Crystals of space group P4mm that contain platinum: elastic constant C44 and c-axis Drude plasma energy

Here we have 18 crystals of space group P4mm that contain platinum, and the table gives their elastic constant C44 and c-axis Drude plasma energy as we calculate them with PBEsol in the unnamed plane-wave code.

| crystal | C44 (GPa) | c-axis Drude plasma energy (eV) |
|---|---|---|
| PtRhRu2 | 199.98 | 6.9 |
| PtRhIr2 | 194.54 | 6.8 |
| Cu2AgPt | 93.11 | 6.5 |
| Al3NiPtRh | 111.14 | 5.4 |
| Al3CoNiPt | 115.97 | 5.3 |
| NbAlPtRu | 120.77 | 5.2 |
| Al3NiPtIr | 116.13 | 5.1 |
| CuPtIrRu | 156.15 | 5.1 |
| Cu2PtRh | 124.73 | 4.6 |
| PtRhMo2 | 104.66 | 4.3 |
| TaAlCoPt | 140.25 | 4.1 |
| Al3PtRhRu | 110.20 | 3.8 |
| Al3NiPtRu | 106.30 | 3.5 |
| NbPtIrRu | 103.66 | 3.4 |
| NbCuPtRu | 88.49 | 3.3 |
| Ni2Pt2SiGe | 49.30 | 3.2 |
| TiAlCoPt | 64.23 | 2.5 |
| TiNbPtRu | 85.70 | 2.3 |

The elastic constant C44 runs from 49.30 GPa for Ni2Pt2SiGe up to 199.98 GPa for PtRhRu2. If we compare any two crystals, the one with the higher c-axis Drude plasma energy most often has the higher elastic constant C44 as well. One exception shows up with Cu2AgPt and TaAlCoPt: Cu2AgPt has the higher c-axis Drude plasma energy (6.5 eV against 4.1 eV), and still its elastic constant C44 is lower, 93.11 GPa against 140.25 GPa. Al3NiPtRh and Cu2PtRh break the pattern too: Al3NiPtRh has the higher c-axis Drude plasma energy (5.4 eV against 4.6 eV), yet its elastic constant C44 is lower, 111.14 GPa against 124.73 GPa. We get a mean elastic constant C44 of 140.88 GPa for the 6 crystals that contain rhodium and 103.34 GPa for all the others.